# Calculated refractive index and band gap of crystals that contain copper

The following table summarises the refractive index and band gap of 7 crystals that contain copper, each calculated with r2SCAN+D4 as implemented in the unnamed code.

```
crystal             long-wavelength refractive index  band gap (eV)
BaSrCu2S2F2 (P4mm)                              2.24           2.02
Zn2AlCuTe4 (I-42m)                              2.87           1.71
CuBC4N4 (P-43m)                                 1.77           3.47
Be2GaCuS4 (I-42m)                               2.45           2.49
SrCu2O2 (I4_1/amd)                              2.36           2.07
MgZnAlCuTe4 (I-4)                               2.70           1.92
Be2InCuS4 (I-42m)                               2.48           2.11
```

The largest band gap in the table belongs to CuBC4N4, with 3.47 eV, and the smallest band gap to Zn2AlCuTe4, with 1.71 eV. Looking down the table, one sees that the refractive index mostly runs opposite to the band gap: crystals with a larger band gap usually have a lower refractive index. The trend does not hold for Be2GaCuS4 and BaSrCu2S2F2. Although Be2GaCuS4 has the larger band gap of the two (2.49 eV against 2.02 eV), its refractive index is higher than that of BaSrCu2S2F2 (2.45 against 2.24).